# Summary of ionisation energy, minimum direct gap, surface energy and electron affinity for films with (100) faces

Calculations with r2SCAN in VASP gave the ionisation energy, minimum direct gap, surface energy and electron affinity listed here for 8 films with (100) faces.

| crystal | crystal structure | film | ionisation energy (eV) | minimum direct gap (eV) | surface energy (J/m²) | electron affinity (eV) |
|---|---|---|---|---|---|---|
| Ag3PS4(100) | Pmn2_1 | 7.5 Å | 5.88 | 2.490 | 0.30 | 3.45 |
| AlGa2Sb3(100) | I-4m2 | 4.4 Å | 5.16 | 1.256 | 0.48 | 3.91 |
| Ga2O3(100) | C2/m | 11.9 Å | 7.32 | 2.875 | 0.68 | 4.46 |
| Ga5Sb3As2(100) | Imm2 | 8.4 Å | 4.91 | 1.031 | 0.59 | 3.90 |
| Zn3Se2S(100) | Cmc2_1 | 11.7 Å | 6.18 | 2.648 | 0.39 | 3.53 |
| MgZn4S5(100) | Imm2 | 5.7 Å | 6.27 | 3.145 | 0.60 | 3.18 |
| K2HBrO(100) | P2_1/m | 12.6 Å | 4.68 | 4.043 | 0.22 | 0.67 |
| KAuS(100) | Cmcm | 9.4 Å | 4.40 | 2.398 | 0.23 | 2.02 |

For surface energy, the extremes were Ga2O3(100) at 0.68 J/m² and K2HBrO(100) at 0.22 J/m². A higher surface energy tended to go with a higher ionisation energy. A counterexample was Ga5Sb3As2(100) compared with Ag3PS4(100). Its surface energy of 0.59 J/m² exceeded the 0.30 J/m² of Ag3PS4(100), but its ionisation energy of 4.91 eV was lower than the 5.88 eV of Ag3PS4(100). Taken as a group, the 3 crystals that contain gallium averaged 0.58 J/m² in surface energy, the remaining ones 0.35 J/m².